LDA calculations performed in the unnamed plane-wave code provide the longitudinal speed of sound, shear modulus and density of the 7 crystals of three elements collected here. No calculation is needed for the mean atomic mass, which follows from the composition given by the formula.

```
crystal  structure  longitudinal speed of sound (km/s)  shear modulus (GPa)  mean atomic mass (u)  density (g/cm³)
B4PN3           Cm                              13.872                  267                 14.53            3.393
Na2PdC2      P-3m1                               4.997                   23                 35.28            3.456
Al2CoCu       Cmmm                               6.809                   78                 44.11            5.366
Ba2I2O        Ibam                               2.879                   11                108.89            5.471
Sc2GaCo     P4/mmm                               5.465                   44                 54.64            5.752
ZrGe3O8       Cmmm                               8.124                  121                 36.43            6.048
ZrHfC       Pmn2_1                               5.552                   89                 93.91            9.755
```

Among these crystals, B4PN3 has the highest shear modulus (267 GPa) and Ba2I2O the lowest shear modulus (11 GPa). A higher shear modulus is, for most entries, accompanied by a higher longitudinal speed of sound. ZrHfC and Al2CoCu run counter to this tendency. With 89 GPa, ZrHfC has a higher shear modulus than Al2CoCu with 78 GPa, but a lower longitudinal speed of sound: 5.552 km/s compared with 6.809 km/s.